## Calculated width of the top valence band and band gap for crystals that contain zinc

I calculated the width of the top valence band and band gap of 16 crystals that contain zinc with PBEsol in the unnamed code, and the results are in the table below. The mean atomic mass is given by the formula alone, so it is not a calculated result.

```
crystal                 top valence band width (eV)  mean atomic mass (u)  band gap (eV)
Zn3In2O6 (R3m)                                  0.6                  47.4            0.6
ZnSnP2 (chalcopyrite)                           1.5                  61.5            0.8
ZnSiP2 (chalcopyrite)                           1.3                  38.9            1.2
ZnF2 (rutile)                                   1.2                  34.5            3.5
ZnS (P4_2/mnm)                                  1.5                  48.7            2.2
ZnGeAs2 (chalcopyrite)                          1.5                  72.0            0.2
Zn2SnO4 (spinel)                                0.3                  44.8            0.4
ZnSnN2 (Pna2_1)                                 1.2                  53.0            0.1
ZnSnO3 (R3c)                                    0.3                  46.4            1.2
ZnSnO3 (R-3)                                    0.3                  46.4            1.4
TiZnO3 (R3c)                                    0.6                  32.2            2.9
Zn2SnO4 (Imma)                                  0.7                  44.8            0.9
ZnCu2GeS4 (I-4)                                 1.0                  49.2            0.6
TiZnO3 (R-3)                                    0.4                  32.2            3.1
ZnSe (zinc blende)                              2.8                  72.2            1.2
ZnTe (zinc blende)                              2.7                  96.5            1.2
```

As a rule, a larger width of the top valence band goes with a higher mean atomic mass in this table, with some exceptions. This does not hold for ZnSiP2 and Zn3In2O6. Although ZnSiP2 has a larger width of the top valence band, 1.3 eV against 0.6 eV, its mean atomic mass of 38.9 u is lower than the 47.4 u of Zn3In2O6. If you separate the 7 crystals that contain oxygen from the others, the mean width of the top valence band comes to 0.5 eV for them and 1.6 eV for the rest.